## Calculated formation energy, mean nearest-neighbour distance and density of crystals of space group Cmmm

For 12 crystals of space group Cmmm, the formation energy, mean nearest-neighbour distance and density were calculated with r2SCAN in VASP 6.6.1. The results are given in the following table.

\begin{tabular}{lrrr}
\hline
crystal & formation energy (eV/atom) & mean nearest-neighbour distance (Å) & density (g/cm³) \\
\hline
ZrHf3O8 & -3.82 & 2.1802 & 9.742 \\
Sr3HfTa2O9 & -3.33 & 2.1891 & 7.838 \\
Zr2HfPb3O9 & -2.75 & 2.1936 & 8.727 \\
GaMoO4 & -2.08 & 1.9350 & 6.065 \\
BaMn3O4 & -2.04 & 2.0686 & 4.939 \\
Ti4CN3 & -1.77 & 2.1210 & 5.266 \\
BaCd3O4 & -1.44 & 2.2951 & 6.208 \\
ZrHf2N & -1.09 & 2.2319 & 10.915 \\
Al3Pt5 & -0.96 & 2.6031 & 15.058 \\
K2PbPCl & -0.79 & 2.8905 & 3.500 \\
In3Ni2Au & -0.23 & 2.6651 & 9.726 \\
NbMo3 & -0.06 & 2.7224 & 9.765 \\
\hline
\end{tabular}

In general, crystals with a larger mean nearest-neighbour distance also have a higher formation energy, although the relation is not strict. This does not hold for ZrHf3O8 and GaMoO4. The mean nearest-neighbour distance is 2.1802 Å for ZrHf3O8 and 1.9350 Å for GaMoO4, whereas the formation energy is -3.82 eV/atom for ZrHf3O8 and -2.08 eV/atom for GaMoO4, so that the formation energy of ZrHf3O8 is lower. A second exception is given by Sr3HfTa2O9 and BaMn3O4. Of the two, the larger mean nearest-neighbour distance belongs to Sr3HfTa2O9 (2.1891 Å, against 2.0686 Å for BaMn3O4), while its formation energy of -3.33 eV/atom is nonetheless lower than the -2.04 eV/atom of BaMn3O4.